## Computed elastic constant C11, elastic constant C13 and volume per atom for a set of crystals of space group R3m

The entries of the following table give the elastic constant C11, elastic constant C13 and volume per atom of 13 crystals of space group R3m, as computed with PET-OMat-S in UPET.

\begin{tabular}{lrrr}
\hline
crystal & C11 (GPa) & C13 (GPa) & volume per atom (Å³) \\
\hline
Mg2Zn5Te6S & 66 & 24 & 29.5 \\
AlIn6Sb3As4 & 76 & 24 & 31.7 \\
Ge7Sn3 & 83 & 26 & 27.7 \\
AlIn3SbAs3 & 80 & 26 & 29.7 \\
Cd4HgSe5 & 69 & 29 & 30.1 \\
MgHgS2 & 82 & 34 & 24.9 \\
Ga4InP5 & 134 & 35 & 22.0 \\
BeCdSeS & 78 & 37 & 21.5 \\
AuSnTeSe & 77 & 44 & 25.7 \\
Mn2NiAuPb2 & 98 & 60 & 20.7 \\
Li3Hf2Ir3B & 281 & 83 & 13.9 \\
ScTaPd2Si2 & 218 & 96 & 18.0 \\
HfTaNb2C4 & 493 & 182 & 11.6 \\
\hline
\end{tabular}

On the whole, the elastic constant C13 runs against the volume per atom, with crystals of larger volume per atom mostly showing a lower elastic constant C13. The trend does not hold for every pair. For Cd4HgSe5 the volume per atom is 30.1 Å³, larger than the 29.5 Å³ of Mg2Zn5Te6S, but the elastic constant C13 of Cd4HgSe5 is 29 GPa, which is higher than the 24 GPa found for Mg2Zn5Te6S. Among all entries, the largest volume per atom is found for AlIn6Sb3As4 and the smallest volume per atom for HfTaNb2C4, with values of 31.7 Å³ and 11.6 Å³ respectively.